Point defects in crystals that contain selenium: substitution energy, change in volume per atom and distance to the site's neighbours

The table below lists the substitution energy, change in volume per atom and distance to the site's neighbours of 14 point defects in crystals that contain selenium. All values were calculated with PBE+D3(BJ) in VASP.

| crystal | crystal structure | defect | substitution energy (eV) | change in volume (%) | mean distance to neighbours (Å) |
|---|---|---|---|---|---|
| WMoSe2S2 | P3m1 | Fe-doped, cell of 24 atoms | 2.472 | -0.5 | 2.39 |
| TiSnSeS3 | P3m1 | P-doped, cell of 24 atoms | 1.746 | -2.3 | 2.46 |
| MgAl2Se2S2 | R-3m | In-doped, −2.4% biaxial strain in the (0001) plane, cell of 28 atoms | 2.929 | 0.8 | 2.63 |
| WMoSe3S | P3m1 | P-doped, −2% biaxial strain in the (0001) plane, cell of 24 atoms | 1.137 | -1.8 | 2.42 |
| InSe | P6_3/mmc | Sb-doped, cell of 32 atoms | 1.913 | 1.0 | 2.77 |
| W3MoSe8 | Pmm2 | P-doped, cell of 24 atoms | 1.135 | -1.3 | 2.41 |
| PtSnSe2S2 | P3m1 | Bi-doped, cell of 36 atoms | 0.821 | 0.4 | 2.74 |
| TiSe2 | CdI2 type | Ta-doped, −3.6% biaxial strain in the (0001) plane, cell of 27 atoms | 0.911 | 0.7 | 2.56 |
| Sb2Se3 | Pnma | S-doped, cell of 40 atoms | -0.146 | -0.3 | 2.50 |
| Se | P3_221 | I-doped, cell of 27 atoms | 0.531 | 2.3 | 2.96 |
| NbSe2 | P-6m2 | I-doped, cell of 36 atoms | -0.141 | 1.4 | 2.81 |
| GaInTeSe | P-6m2 | P-doped, cell of 32 atoms | 0.824 | -2.4 | 2.36 |
| W2SeS3 | Pmm2 | Re-doped, cell of 24 atoms | 1.811 | -0.3 | 2.40 |
| MoSeS | P-3m1 | Re-doped, −3% biaxial strain in the (0001) plane, cell of 24 atoms | 1.500 | -0.4 | 2.45 |

The distance to the site's neighbours runs from 2.36 Å for P-doped GaInTeSe up to 2.96 Å for I-doped Se. As a general tendency, the distance to the site's neighbours is larger where the change in volume per atom is larger. Re-doped W2SeS3 and P-doped TiSnSeS3 go against this. With -0.3 %, Re-doped W2SeS3 has the larger change in volume per atom (for P-doped TiSnSeS3 it is -2.3 %), but the distance to the site's neighbours of Re-doped W2SeS3, 2.40 Å, is smaller than that of P-doped TiSnSeS3, 2.46 Å. We find the same kind of exception for Fe-doped WMoSe2S2 and P-doped WMoSe3S. With -0.5 %, Fe-doped WMoSe2S2 has the larger change in volume per atom, while P-doped WMoSe3S has -1.8 %. The distance to the site's neighbours of Fe-doped WMoSe2S2, however, is smaller: 2.39 Å against 2.42 Å for P-doped WMoSe3S. Averaged over the 4 crystals that contain tungsten, the distance to the site's neighbours is 2.41 Å. Over all the others, it is 2.62 Å. The defects are neutral. Their energies assume that atoms are exchanged with the pure elements.